For 8 crystals of space group Pm that contain nitrogen, mean nearest-neighbour distance, lattice parameter b and formation energy were calculated with SCAN in VASP. The table sums up what came out. Mean atomic mass is listed for reference only. It comes from the formula, not from the calculations.

```
crystal      mean nearest-neighbour distance (Å)  b (Å)  mean atomic mass (u)  formation energy (eV/atom)
Al2GaInN4                                   1.92  3.216                  36.8                     -0.9626
Sc3Al3Ga2N8                                 1.93  3.271                  29.2                     -1.4525
Al3Ga2In3N8                                 1.94  3.264                  42.3                     -0.7577
Y3Al3Ga2N8                                  1.96  3.356                  37.4                     -1.3013
HfGeSn4N8                                   1.98  3.388                  59.9                     -0.1413
GaInSb2N4                                   2.00  3.365                  60.5                      0.2332
Ga2In2AsN3                                  2.06  3.552                  60.8                     -0.1894
GaIn3As3N                                   2.32  3.998                  81.6                     -0.1803
```

In most cases a higher formation energy goes along with a higher mean atomic mass. Compare HfGeSn4N8 with Ga2In2AsN3: HfGeSn4N8 has the higher formation energy, -0.1413 eV/atom against -0.1894 eV/atom, and still its mean atomic mass is lower, 59.9 u against 60.8 u. The highest formation energy in the table belongs to GaInSb2N4, at 0.2332 eV/atom, and the lowest to Sc3Al3Ga2N8, at -1.4525 eV/atom.